For 9 crystals of space group P4/mmm, we calculate the formation energy and mean nearest-neighbour distance with PBEsol, running the calculations in SIESTA, and collect the results in the table below. The mean atomic mass is simple arithmetic on the formula, not an output of the calculations.

```
crystal    mean atomic mass (u)  formation energy (eV/atom)  mean nearest-neighbour distance (Å)
TaNbS2F4                   51.7                     -2.1261                               2.0979
Ca2TaBiO6                  56.6                     -2.3310                               2.2118
CsKSn2Br6                  88.9                     -1.4255                               3.1214
K2ZrMoO6                   36.1                     -2.5258                               2.1352
Zn2AuRe                   128.5                      0.0473                               2.7018
CsSnBr2Cl                  89.4                     -1.6195                               3.0443
BaSrMo2O6                  51.3                     -2.7355                               2.1478
HfAlPd2                   104.6                     -0.7974                               2.6842
CsSnIBr2                  107.7                     -1.4908                               3.1463
```

Between BaSrMo2O6, at -2.7355 eV/atom, and Zn2AuRe, at 0.0473 eV/atom, lie the formation energies of all the other crystals. Where the formation energy is higher, the mean atomic mass tends to be higher too. The trend does not hold for TaNbS2F4 and Ca2TaBiO6. The formation energy of TaNbS2F4 (-2.1261 eV/atom) exceeds that of Ca2TaBiO6 (-2.3310 eV/atom), while the mean atomic mass of TaNbS2F4 (51.7 u) is lower than the 56.6 u of Ca2TaBiO6. The 3 crystals that contain oxygen have a mean formation energy of -2.5308 eV/atom, while the others average -1.2353 eV/atom.